Calculated outward shift of the neighbours, maximum shift of a host atom and maximum gap near the Fermi level of point defects in crystals that contain gallium

The table lists the outward shift of the neighbours, maximum shift of a host atom and maximum gap near the Fermi level of 11 point defects in crystals that contain gallium, calculated with PBEsol in VASP.

| crystal | crystal structure | defect | mean outward shift of neighbours (Å) | max. shift of a host atom (Å) | max. gap near the Fermi level (eV) |
|---|---|---|---|---|---|
| ScZnGaO4 | R3m | Ga vacancy, cell of 27 atoms | 0.22 | 0.822 | 2.628 |
| AlGa2As3 | Imm2 | As-on-Al antisite, cell of 30 atoms | 0.12 | 0.140 | 0.426 |
| GaP | zinc blende | P-on-Ga antisite, cell of 32 atoms | 0.04 | 0.045 | 0.516 |
| AlGaIn2P4 | I-4 | In vacancy (site 1 of 2), cell of 31 atoms | 0.04 | 0.116 | 1.093 |
| ScAl2GaN4 | Pm | N vacancy (next to 3 Al and 1 Ga), cell of 31 atoms | 0.03 | 0.200 | 2.167 |
| Al7GaN8 | Pm | N vacancy (site 3 of 8), cell of 31 atoms | -0.02 | 0.077 | 2.741 |
| AlGa2N3 | Imm2 | Al-on-Ga antisite, cell of 30 atoms | -0.05 | 0.049 | 2.550 |
| ZnGa2O4 | spinel | Ga-on-Zn antisite, cell of 28 atoms | -0.06 | 0.059 | 2.165 |
| GaInN2 | R3m | N vacancy (next to 1 Ga and 3 In), cell of 27 atoms | -0.08 | 0.178 | 1.367 |
| GaInP2 | R3m | P vacancy (next to 1 Ga and 3 In), cell of 27 atoms | -0.23 | 0.458 | 1.226 |
| Al2Ga2InAs5 | R3m | As vacancy (next to 1 Ga and 3 In), cell of 29 atoms | -0.33 | 0.515 | 0.394 |

There is no clear relation between outward shift of the neighbours and maximum gap near the Fermi level in this table. Splitting the table into the 4 crystals that contain nitrogen and the rest gives mean maximum gaps near the Fermi level of 2.206 eV and 1.207 eV. The largest maximum gap near the Fermi level belongs to the N vacancy in Al7GaN8 and the smallest maximum gap near the Fermi level to the As vacancy in Al2Ga2InAs5.